Listed below are band gap and effective electron mass of 7 crystals of four elements. Every value was calculated with PBEsol using FLEUR.

```
crystal     structure  band gap (eV)  electron mass (mₑ)
ScAl2GaN4       P-42m            3.0                 0.3
Li2LaBiS4        C2/m            1.8                 0.4
Li2NbBiO6          R3            1.5                 0.8
MgZnSeS          Pmm2            2.0                 0.2
Al6SbAs3P2       P31m            1.6                 0.3
Al3SbAsP           Cm            0.8                 0.3
Ba2SrSO6        Fm-3m            3.6                 0.5
```

The band gap does not follow the effective electron mass in any clear way across these crystals. The band gap is largest for Ba2SrSO6 (3.6 eV) and smallest for Al3SbAsP (0.8 eV).

Band gaps calculated with PBEsol are usually smaller than measured ones.